For 14 crystals of space group P4mm, we collect here the effective hole mass, band gap and effective electron mass as calculated with PBE+D3(BJ) using GPAW.

| crystal | hole mass (mₑ) | band gap (eV) | electron mass (mₑ) |
|---|---|---|---|
| Sr2SnPbF8 | 2.243 | 3.4 | 0.67 |
| Ca2SnPbF8 | 2.228 | 3.3 | 0.66 |
| Ca2CdSnF8 | 3.229 | 2.3 | 0.79 |
| TiHgBi2O6 | 1.020 | 1.9 | 0.62 |
| ZnPb3O4 | 1.837 | 1.6 | 0.45 |
| KYTaBiO6 | 1.107 | 1.5 | 0.46 |
| MgGeO2 | 1.245 | 1.5 | 0.78 |
| MgSnO2 | 1.690 | 1.5 | 0.50 |
| CaSnO2 | 1.005 | 1.4 | 0.39 |
| Li2Be2SeC | 0.706 | 1.2 | 0.71 |
| BaZrI2O2 | 0.712 | 1.0 | 0.68 |
| ZrPbI2O2 | 0.563 | 1.0 | 0.84 |
| MgCdSnO3 | 0.669 | 0.9 | 0.39 |
| MgSn5O6 | 1.295 | 0.5 | 0.34 |

There is a general trend for the band gap to be larger where the effective hole mass is larger. MgSn5O6 does not fit this tendency: its effective hole mass is larger than that of CaSnO2 (1.295 mₑ against 1.005 mₑ), yet its band gap is smaller (0.5 eV against 1.4 eV). Of the crystals in the table, 3 contain fluorine. Their mean band gap is 3.0 eV, against 1.3 eV for the others.